## Computed Young's modulus, formation energy and elastic constant C44, crystals that contain carbon

For 11 crystals that contain carbon, Young's modulus, formation energy and elastic constant C44 were calculated with PET-OMAD-S, using UPET. The results are collected below.

| crystal | Young's modulus (GPa) | formation energy (eV/atom) | C44 (GPa) |
|---|---|---|---|
| HfTa4C5 (R-3m) | 420 | -0.781 | 214 |
| Ta5NbC6 (P-3m1) | 391 | -0.680 | 203 |
| ScNbC2 (R-3m) | 374 | -0.682 | 167 |
| Ti3Al2W3C4 (P3m1) | 315 | -0.551 | 146 |
| V2SiC (P4/mmm) | 260 | 0.151 | 66 |
| Si5Ge2SnC4 (P3m1) | 164 | 0.284 | 59 |
| TaSiC2 (R3m) | 232 | 0.065 | 56 |
| V2AlC (R-3m) | 193 | -0.533 | 53 |
| TaNb2MoC2 (P3m1) | 218 | -0.484 | 50 |
| TiNb3Si2C6 (P3m1) | 176 | 0.010 | 42 |
| SiGePbC (P3m1) | 113 | 0.674 | 38 |

For most crystals, the higher the elastic constant C44, the higher the Young's modulus. Compare Si5Ge2SnC4 and TaNb2MoC2. With 59 GPa, the elastic constant C44 of Si5Ge2SnC4 is higher than the 50 GPa of TaNb2MoC2, yet its Young's modulus, 164 GPa, is lower than 218 GPa. HfTa4C5 and SiGePbC mark the two ends of the range in elastic constant C44, with 214 GPa and 38 GPa. The mean elastic constant C44 is 52 GPa among the 5 crystals that contain silicon and 139 GPa among the others.